Minimum direct gaps for crystals of four elements

For 8 crystals of four elements, the table lists minimum direct gaps as calculated at the r2SCANh level in the unnamed plane-wave code. I took the structures from an earlier relaxation at the rVV10 level. The mean atomic mass needs no calculation. I derived it from the formula of each crystal.

```
crystal      structure  mean atomic mass (u)  minimum direct gap (eV)
TaSn2BiO6         Pmm2                 72.33                      2.6
Ba2TaBiO6         Pmm2                 76.06                      3.2
TaPb2BiO6         Pmm2                 90.03                      2.5
GeSb2Te2Se2        R3m                104.18                      0.6
ScGe2SbTe5        P3m1                105.55                      0.7
Sr2TaBiO6         Pmm2                 66.12                      3.2
GeSb2Te2S2         R3m                 90.78                      0.9
GeBi2Te2S2         R3m                115.70                      1.1
```

Mean minimum direct gap: 0.8 eV for the 4 crystals that contain germanium, 2.9 eV for the rest. Crystals with a larger minimum direct gap mostly have a lower mean atomic mass. GeBi2Te2S2 and GeSb2Te2Se2 go against this: GeBi2Te2S2 has the larger minimum direct gap of the two (1.1 eV against 0.6 eV), yet its mean atomic mass is higher (115.70 u against 104.18 u).